Computed maximum shift of a host atom, defect formation energy and gap between filled and empty levels of point defects in crystals that contain gallium

The maximum shift of a host atom, defect formation energy and gap between filled and empty levels given here for 10 point defects in crystals that contain gallium came from r2SCAN calculations run in VASP.

| crystal | crystal structure | defect | max. shift of a host atom (Å) | defect formation energy (eV) | gap between filled and empty levels (eV) |
|---|---|---|---|---|---|
| Al5GaAs3P3 | P3m1 | P interstitial, cell of 49 atoms | 1.10 | 3.5 | 0.000 |
| Ga2In3Sb2As3 | R3m | As-on-In antisite (next to 1 As and 3 Sb), cell of 30 atoms | 0.08 | 1.4 | 0.000 |
| Ga2SbAs | P-4m2 | Sb vacancy, cell of 31 atoms | 0.70 | 2.7 | 0.000 |
| Ga3In2As5 | Imm2 | Ga interstitial, cell of 31 atoms | 0.24 | 2.9 | 0.000 |
| Al2Ga3Sb3As2 | R3m | Sb-on-Al antisite (next to 4 Sb), cell of 30 atoms | 0.38 | 2.2 | 0.000 |
| Al2GaN3 | Cm | N vacancy (site 1 of 6), cell of 35 atoms | 0.17 | 4.7 | 0.308 |
| AlGaAsP | R3m | As-on-Al antisite, cell of 28 atoms | 0.19 | 3.0 | 0.488 |
| Al2GaSb2As | Imm2 | Sb-on-As antisite, cell of 30 atoms | 0.15 | 0.6 | 0.916 |
| Al2Ga4As3P3 | Pm | Ga-on-Al antisite (site 2 of 2), cell of 24 atoms | 0.01 | 0.4 | 1.538 |
| AlGa2As3 | Imm2 | Al-on-Ga antisite, cell of 30 atoms | 0.00 | -0.3 | 1.558 |

The defect formation energy was highest for the N vacancy in Al2GaN3 and lowest for the Al-on-Ga antisite in AlGa2As3, with values of 4.7 eV and -0.3 eV. A higher defect formation energy tended to go with a larger maximum shift of a host atom in this table. The N vacancy in Al2GaN3 and the Sb vacancy in Ga2SbAs did not fit this. The defect formation energy of the N vacancy in Al2GaN3 was higher (4.7 eV against 2.7 eV), but its maximum shift of a host atom, 0.17 Å, was smaller than the 0.70 Å of the Sb vacancy in Ga2SbAs. Likewise, the As-on-Al antisite in AlGaAsP had a higher defect formation energy than the Sb-on-Al antisite in Al2Ga3Sb3As2, 3.0 eV compared with 2.2 eV. Its maximum shift of a host atom, at 0.19 Å, was nevertheless smaller than the 0.38 Å recorded for the Sb-on-Al antisite in Al2Ga3Sb3As2.

Defect energies were computed for neutral defects, with atoms exchanged with the pure elements.